## Calculated mean nearest-neighbour distance and formation energy of crystals that contain germanium

I've put the mean nearest-neighbour distance and formation energy of 14 crystals that contain germanium into the table below. The figures come from PET-MAD-S 1.6 calculations run in UPET 0.3.1.

| crystal | structure | mean nearest-neighbour distance (Å) | formation energy (eV/atom) |
|---|---|---|---|
| Ge3Sn5 | Cm | 2.6377 | 0.152 |
| HfSi3Ge2C2 | Pmm2 | 2.0544 | 0.138 |
| Si3Ge | Imm2 | 2.3683 | 0.017 |
| Ge3Sb2Te3Se2S | Cm | 2.6365 | -0.082 |
| GeSnSb2Te5 | Cm | 2.8886 | -0.110 |
| HfNbSiGe | Pmmm | 2.6624 | -0.340 |
| LiAlGe | half-Heusler | 2.5858 | -0.361 |
| Pd2Pt4Ge3 | Amm2 | 2.5033 | -0.432 |
| HfAuGe | I4/mmm | 2.6918 | -0.464 |
| Ti4Si3Ge | Fmmm | 2.6145 | -0.521 |
| Ti2SiGe | P2_1/m | 2.5210 | -0.711 |
| Ca2Ge | antifluorite | 3.1102 | -0.718 |
| Na2SrGeS4 | I-42m | 2.4494 | -1.375 |
| GeF2 | P2_12_12_1 | 1.8530 | -2.190 |

The mean nearest-neighbour distance ranges from 1.8530 Å for GeF2 up to 3.1102 Å for Ca2Ge. The mean nearest-neighbour distance and the formation energy seem to vary quite independently of each other in these crystals.